### The maximum gap near the Fermi level, distance to the site's neighbours and maximum atomic spin moment of some point defects in crystals that contain oxygen

The table lists the maximum gap near the Fermi level, distance to the site's neighbours and maximum atomic spin moment of 15 point defects in crystals that contain oxygen. All values were calculated with r2SCAN in VASP.

| crystal | crystal structure | defect | max. gap near the Fermi level (eV) | mean distance to neighbours (Å) | max. spin moment of an atom (μB) |
|---|---|---|---|---|---|
| HfSiO4 | I4_1/amd | 16.7% Al | 5.8 | 1.722 | 0.1 |
| Li2O | antifluorite | H-doped, cell of 48 atoms | 5.5 | 2.099 | 0.0 |
| CaCO3 | R-3c | 25% Cu | 3.4 | 2.138 | 0.7 |
| SnO2 | – | 25% In, sheet | 3.1 | 2.155 | 0.1 |
| YAlO3 | R32 | 12.5% Ti | 3.0 | 2.077 | 0.8 |
| Mg4ZnO5 | C2/m | Ag-doped, cell of 30 atoms | 2.2 | 2.251 | 0.4 |
| LiTaO3 | R3c | 25% Te | 2.2 | 2.047 | 0.2 |
| AgIO3 | P6_3 | 16.7% W | 2.1 | 1.777 | 0.1 |
| Ta2O5 | C2/c | 5% N | 1.8 | 1.982 | 0.5 |
| NiMoO4 | P2/c | Al-doped, cell of 24 atoms | 1.2 | 1.925 | 1.6 |
| Ti2SnPbO6 | P4mm | 8.33% F | 1.2 | 1.991 | 0.5 |
| Hf2N2O | C2/m | 8.33% C | 1.0 | 2.211 | 0.3 |
| Sn2SeO3 | R-3m | P-doped, cell of 24 atoms | 0.9 | 2.546 | 0.3 |
| Mn3O4 | I4_1/amd | 16.7% Zn | 0.6 | 1.988 | 4.4 |
| Zn2Sn3O8 | P6_3mc | P-doped, cell of 26 atoms | 0.3 | 2.508 | 0.3 |

The distance to the site's neighbours does not tell us much about the maximum gap near the Fermi level in this table. There is no clear pattern. Taking only the 4 crystals that contain tin, the mean distance to the site's neighbours is 2.300 Å. Taking all the others, it is 2.020 Å.